Crystals that contain copper: Fermi velocity and density of states near the Fermi level

Here are Fermi velocity and density of states near the Fermi level for 14 crystals that contain copper. The calculations used LAK and were carried out in VASP. The structures used here come from an earlier relaxation with PBEsol. The mean atomic mass is not a result of the calculations. It follows from the formula.

| crystal | structure | mean Fermi velocity (×10⁵ m/s) | DOS within 0.2 eV of the Fermi level (states/eV per atom) | mean atomic mass (u) |
|---|---|---|---|---|
| TiCuIrW | P4mm | 2.222 | 0.6 | 121.87 |
| CdCuO2 | P4/mmm | 3.659 | 0.5 | 51.99 |
| Cu3Rh | Cmmm | 4.145 | 0.7 | 73.39 |
| Al2CoCu | P4/mmm | 4.217 | 0.4 | 44.11 |
| CuIrWMo | Pmm2 | 4.401 | 0.6 | 133.89 |
| ScCu2 | I4/mmm | 5.547 | 0.3 | 57.35 |
| In2CoCu | P4/mmm | 5.974 | 0.4 | 88.03 |
| CoCu3 | R-3m | 6.372 | 0.4 | 62.39 |
| AlNiCu | I4mm | 6.600 | 0.4 | 49.74 |
| CuPt | R-3m | 8.543 | 0.4 | 129.31 |
| CuAgSn2 | Pmm2 | 9.677 | 0.3 | 102.21 |
| AlCuAg | P3m1 | 9.825 | 0.3 | 66.13 |
| CuGe2 | I4/mmm | 9.843 | 0.4 | 69.60 |
| CuAuSn2 | P-3m1 | 12.148 | 0.3 | 124.48 |

A higher Fermi velocity tends to go with a lower density of states near the Fermi level. CuGe2 and ScCu2 are one exception to this. The Fermi velocity of CuGe2 is higher (9.843 ×10⁵ m/s against 5.547 ×10⁵ m/s). Its density of states near the Fermi level is higher (0.4 states/eV per atom against 0.3 states/eV per atom).

Cu3Rh and Al2CoCu are close in Fermi velocity (4.145 ×10⁵ m/s and 4.217 ×10⁵ m/s). They are far apart in density of states near the Fermi level (0.7 states/eV per atom and 0.4 states/eV per atom). The Fermi velocity ranges from 2.222 ×10⁵ m/s for TiCuIrW to 12.148 ×10⁵ m/s for CuAuSn2.